Below are the density of states near the Fermi level, outward shift of the neighbours and maximum shift of a host atom for 16 point defects in crystals that contain ruthenium. I obtained every value from PBE calculations run in VASP.

\begin{tabular}{lrrrrr}
\hline
crystal & crystal structure & defect & DOS within 0.4 eV of the Fermi level (states/eV per atom) & mean outward shift of neighbours (Å) & max. shift of a host atom (Å) \\
\hline
NiRuSi4 & P4/mmm & Si-on-Ni antisite, cell of 24 atoms & 0.28 & 0.12 & 0.124 \\
LaRu2P2 & I4/mmm & Ru-on-La antisite, cell of 25 atoms & 0.44 & 0.01 & 0.196 \\
MnBe4Ru & P6\_3mc & Ru-on-Mn antisite, cell of 36 atoms & 0.48 & 0.01 & 0.035 \\
AlRuW & P3m1 & Al vacancy, cell of 26 atoms & 0.61 & 0.01 & 0.070 \\
Al4CuIrRu2 & Pmmm & Ir vacancy, cell of 31 atoms & 0.32 & -0.10 & 0.135 \\
SrRuO3 & Cmcm & Sr vacancy, cell of 29 atoms & 0.69 & 0.08 & 0.207 \\
NbRu3 & Cu3Au type & Ru vacancy, cell of 31 atoms & 1.12 & -0.02 & 0.040 \\
Ti4TaNbRu6 & I4mm & Ta-on-Ru antisite (next to 2 Nb and 6 Ti), cell of 24 atoms & 0.46 & 0.01 & 0.031 \\
TaRuN & P4/nmm & Ta-on-Ru antisite, cell of 24 atoms & 0.56 & -0.14 & 0.135 \\
Al4Ni2AgRu & R-3m & Ru-on-Ni antisite, cell of 32 atoms & 0.34 & 0.00 & 0.045 \\
BaRu2As2 & I4/mmm & Ba vacancy, cell of 24 atoms & 0.47 & -0.02 & 0.143 \\
AlRu & CsCl type & Al-on-Ru antisite, cell of 32 atoms & 0.65 & 0.11 & 0.107 \\
Pt2Ru & Immm & Pt vacancy, cell of 26 atoms & 1.40 & -0.07 & 0.118 \\
Al4CuRu & P4/mmm & Ru-on-Cu antisite, cell of 24 atoms & 0.35 & 0.00 & 0.115 \\
Al3NiRu & I4mm & Ru-on-Ni antisite, cell of 25 atoms & 0.32 & 0.00 & 0.058 \\
NbAlRu2 & P4/mmm & Ru-on-Nb antisite, cell of 32 atoms & 0.40 & 0.03 & 0.125 \\
\hline
\end{tabular}

Of the crystals in the table, the Sr vacancy in SrRuO3 has the largest maximum shift of a host atom (0.207 Å) and the Ta-on-Ru antisite in Ti4TaNbRu6 the smallest maximum shift of a host atom (0.031 Å). I looked for a trend between maximum shift of a host atom and outward shift of the neighbours but found none that is clear in these data. The mean maximum shift of a host atom differs between the two groups, at 0.065 Å for the 3 crystals that contain niobium and 0.114 Å for all others.